# Table of minimum direct gap and ionisation energy for films that contain oxygen

This memo reports minimum direct gap and ionisation energy for 9 films that contain oxygen. All values come from MS2 calculations in VASP 6.6.1. The crystal structures come from an earlier relaxation with PBEsol.

| crystal | crystal structure | film | minimum direct gap (eV) | ionisation energy (eV) |
|---|---|---|---|---|
| SiO2(001) | – | 9 Å, O at the surface | 4.022 | 8.262 |
| ZrO2(100) | – | 8 Å, O at the surface | 3.914 | 7.442 |
| WPbO4(001) | I4_1/a | 11.9 Å | 3.066 | 7.164 |
| ZrHfO4(010) | P2_1/m | 6.9 Å | 4.636 | 6.984 |
| Zr3S2O4(100) | – | 8 Å, S at the surface | 2.104 | 6.814 |
| ZnO(001) | rock salt | 8.5 Å | 2.361 | 5.166 |
| HfO2(100) | P4_2/nmc | 5.3 Å | 2.789 | 4.784 |
| NaHO(110) | P2_1/m | 9.4 Å | 3.248 | 4.437 |
| K2HgO2(100) | I4/mmm | 7.8 Å | 1.578 | 2.864 |

Crystals with a larger minimum direct gap mostly have a higher ionisation energy as well. The trend fails for NaHO(110) against Zr3S2O4(100): NaHO(110) leads in minimum direct gap (3.248 eV against 2.104 eV), but its ionisation energy is lower (4.437 eV against 6.814 eV).

Another exception involves ZrHfO4(010) and ZrO2(100). ZrHfO4(010) shows the larger minimum direct gap, 4.636 eV versus 3.914 eV, but its ionisation energy of 6.984 eV is lower than the 7.442 eV of ZrO2(100). ZrHfO4(010) has the largest minimum direct gap in the table, at 4.636 eV, and K2HgO2(100) the smallest, at 1.578 eV.